### Point defects in crystals that contain boron: gap between filled and empty levels and maximum atomic spin moment

Listed here are 11 point defects in crystals that contain boron and their gap between filled and empty levels and maximum atomic spin moment, each value calculated by GPAW with HSE06@PBE. The input structures are r2SCAN relaxed structures.

| crystal | crystal structure | defect | gap between filled and empty levels (eV) | max. spin moment of an atom (μB) |
|---|---|---|---|---|
| B12AsP | R3m | B vacancy (site 3 of 4), cell of 55 atoms | 0.916 | 0.06 |
| InBF4 | Pnma | F vacancy (site 1 of 3), cell of 23 atoms | 1.618 | 0.10 |
| KBe2BO3F2 | R32 | Cl-doped, cell of 36 atoms | 2.827 | 0.12 |
| GaBN2 | P3m1 | Pb-doped, cell of 48 atoms | 1.095 | 0.16 |
| Al3BAs2P2 | P3m1 | As vacancy (next to 1 Al and 3 B), cell of 31 atoms | 0.849 | 0.18 |
| BN | – | Ge-doped, sheet, cell of 32 atoms | 2.026 | 0.18 |
| B6PN5 | R3 | B-on-P antisite, cell of 48 atoms | 1.338 | 0.19 |
| RbMgBO3 | P6_3/mmc | Ge-doped, cell of 36 atoms | 2.089 | 0.19 |
| InBO3 | R-3c | 16.7% N | 2.429 | 0.30 |
| BaAlBO3F2 | P-62c | Al vacancy, cell of 47 atoms | 1.907 | 0.42 |
| B3BiO6 | C2 | B vacancy (4-fold site), cell of 29 atoms | 1.548 | 0.46 |

Sorting by maximum atomic spin moment gives no clear trend in gap between filled and empty levels. The B vacancy in B3BiO6 has the largest maximum atomic spin moment at 0.46 μB. The B vacancy in B12AsP has the smallest maximum atomic spin moment at 0.06 μB.